Computed volume per atom and formation energy for a set of crystals of space group P6_3/mmc

The table lists 8 crystals of space group P6_3/mmc with their volume per atom and formation energy, calculated with PBE in VASP 6.6.1. The mean atomic mass requires no calculation beyond the formula.

```
crystal,mean atomic mass (u),volume per atom (Å³),formation energy (eV/atom)
Ir3Mo,168.15,14.66,-0.342
NdCrGe3,82.83,18.82,-0.389
Zr2VRe3,132.00,17.28,-0.391
Tm3Ni7B2,78.27,12.95,-0.546
LaMnP,74.94,20.74,-0.759
TiMoN2,42.96,9.92,-0.954
CaHI,56.00,22.67,-1.080
In2Cd2O5,59.38,15.34,-1.282
```

The formation energy ranges from −1.282 eV/atom for In2Cd2O5 to −0.342 eV/atom for Ir3Mo. The formation energy and the mean atomic mass tend to increase together. TiMoN2 and In2Cd2O5 run against this. TiMoN2 has the higher formation energy (−0.954 eV/atom against −1.282 eV/atom), but its mean atomic mass, 42.96 u, is lower than the 59.38 u of In2Cd2O5. With PBE, volumes are usually slightly overestimated, and the densities are correspondingly slightly too low.